The table lists the elastic constant C11 and longitudinal speed of sound of 11 crystals of space group P-6m2 that contain copper. The values were calculated with PET-OMat-S in UPET.

```
crystal      C11 (GPa)  longitudinal speed of sound (km/s)
Co3Cu           294.43                               5.507
CoCuAg2         175.36                               4.173
In3Ni6Cu2Ag     172.93                               4.534
CuAuSn2          95.08                               3.295
Ni2CuRu         309.79                               5.528
InNi2Cu         175.11                               4.654
Al2NiCu         180.06                               6.160
Co5Cu3          281.80                               5.418
NiCu6Pt         236.97                               4.599
Ba2CuAuAs2      100.79                               3.591
Cu7Rh           195.44                               4.407
```

Of the crystals in the table, Ni2CuRu has the highest elastic constant C11, at 309.79 GPa. CuAuSn2 has the lowest, at 95.08 GPa. The elastic constant C11 and the longitudinal speed of sound tend to rise together. A higher elastic constant C11 usually goes with a higher longitudinal speed of sound.

Co5Cu3 and Al2NiCu are an exception. Co5Cu3 has the higher elastic constant C11 (281.80 GPa against 180.06 GPa). Yet its longitudinal speed of sound is lower, at 5.418 km/s against 6.160 km/s. Averaged over the 3 crystals that contain cobalt, the elastic constant C11 is 250.53 GPa. Averaged over the others, it is 183.27 GPa.